Table of densities of states near the Fermi level, crystals that contain aluminium

Calculations with PBE in SIESTA gave the densities of states near the Fermi level shown here. The set covers 17 crystals that contain aluminium. Mean atomic mass comes from the formula, not from the calculations.

| crystal | structure | DOS within 0.2 eV of the Fermi level (states/eV per atom) | mean atomic mass (u) |
|---|---|---|---|
| AlFe3C | Pm-3m | 0.88 | 41 |
| TiNbAl2Ni4 | R-3m | 0.84 | 54 |
| Ti4TaAlGa4 | C2/m | 0.66 | 68 |
| Hf2AlCu | P3m1 | 0.60 | 112 |
| MgAlNi6C2 | P4/mmm | 0.57 | 43 |
| AlW | Cmm2 | 0.51 | 105 |
| Al6Co | C2/m | 0.44 | 32 |
| SrAlSi | P-6m2 | 0.41 | 48 |
| MnAl4Ag | I4/mmm | 0.38 | 45 |
| Al6CuPt2 | I4/mmm | 0.36 | 68 |
| Al2Cu | I4/mcm | 0.35 | 39 |
| SrAl2GaSi | P-3m1 | 0.30 | 48 |
| LaAl3Au | I4mm | 0.26 | 83 |
| SrAl4 | I4/mmm | 0.25 | 39 |
| Al3Pd2 | P-3m1 | 0.25 | 59 |
| Al3CuPtRh3 | P4mm | 0.24 | 81 |
| Al4Sb2PN | R3m | 0.17 | 50 |

The density of states near the Fermi level spans from 0.17 states/eV per atom for Al4Sb2PN to 0.88 states/eV per atom for AlFe3C. The mean atomic mass gives no useful guide to the density of states near the Fermi level for these crystals.